For this table I ran VASP 6.6.1 with PBE+D3(BJ) on 8 films with (110) faces and took their ionisation energy, minimum direct gap and electron affinity from the output. The atomic positions and cells were taken from a prior PBEsol relaxation.

| crystal | crystal structure | film | ionisation energy (eV) | minimum direct gap (eV) | electron affinity (eV) |
|---|---|---|---|---|---|
| KF(110) | rock salt | 7.5 Å | 5.607 | 4.7 | 0.931 |
| SiO2(110) | I-42d | 5.3 Å | 7.440 | 4.2 | 3.281 |
| ZnTe(110) | zinc blende | 19.3 Å | 5.094 | 1.6 | 3.498 |
| InAs(110) | zinc blende | 4.3 Å | 5.048 | 1.6 | 3.519 |
| CdSe(110) | zinc blende | 12.9 Å | 5.655 | 1.2 | 4.452 |
| GaAs(110) | zinc blende | 10.0 Å | 4.895 | 1.0 | 4.151 |
| GeO2(110) | C222_1 | 13.2 Å | 6.980 | 0.7 | 6.284 |
| Sn2SeS3(110) | Imm2 | 15.7 Å | 5.827 | 0.6 | 5.253 |

Of all the crystals here, KF(110) has the largest minimum direct gap, 4.7 eV, and Sn2SeS3(110) the smallest minimum direct gap, 0.6 eV. Where the electron affinity is larger, the minimum direct gap is mostly smaller. An exception I noticed is CdSe(110): its electron affinity of 4.452 eV is above the 4.151 eV of GaAs(110), but its minimum direct gap, 1.2 eV, is larger than the 1.0 eV I get for GaAs(110).